## Table of lattice parameter a, elastic constant C44, bulk modulus and density for crystals with the zinc-blende structure

Listed below are 11 crystals with the zinc-blende structure with their lattice parameter a, elastic constant C44, bulk modulus and density. All values were calculated with SevenNet-0 in SevenNet.

| crystal | a (Å) | C44 (GPa) | bulk modulus (GPa) | density (g/cm³) |
|---|---|---|---|---|
| InAs | 6.191 | 18.25 | 40.18 | 5.312 |
| GaAs | 5.751 | 31.54 | 58.39 | 5.050 |
| CdS | 5.942 | 17.87 | 50.95 | 4.574 |
| GaP | 5.508 | 32.07 | 71.13 | 4.004 |
| ZnS | 5.451 | 42.62 | 71.47 | 3.996 |
| TiC | 4.748 | 6.27 | 164.74 | 3.715 |
| MgTe | 6.511 | 15.78 | 35.26 | 3.655 |
| AlAs | 5.728 | 43.61 | 68.98 | 3.601 |
| ScN | 4.897 | 72.46 | 149.73 | 3.334 |
| AlN | 4.400 | 150.82 | 201.60 | 3.196 |
| SiC | 4.378 | 165.36 | 205.60 | 3.173 |

A tendency can be seen for the elastic constant C44 to be lower where the density is higher. Against this tendency, GaAs has a higher density than TiC (5.050 g/cm³ against 3.715 g/cm³) and still a higher elastic constant C44 (31.54 GPa against 6.27 GPa). When one element is exchanged for heavier members of the same group, as in AlAs 43.61 GPa, GaAs 31.54 GPa, InAs 18.25 GPa, the elastic constant C44 falls at each step. The elastic constant C44 is highest for SiC (165.36 GPa) and lowest for TiC (6.27 GPa).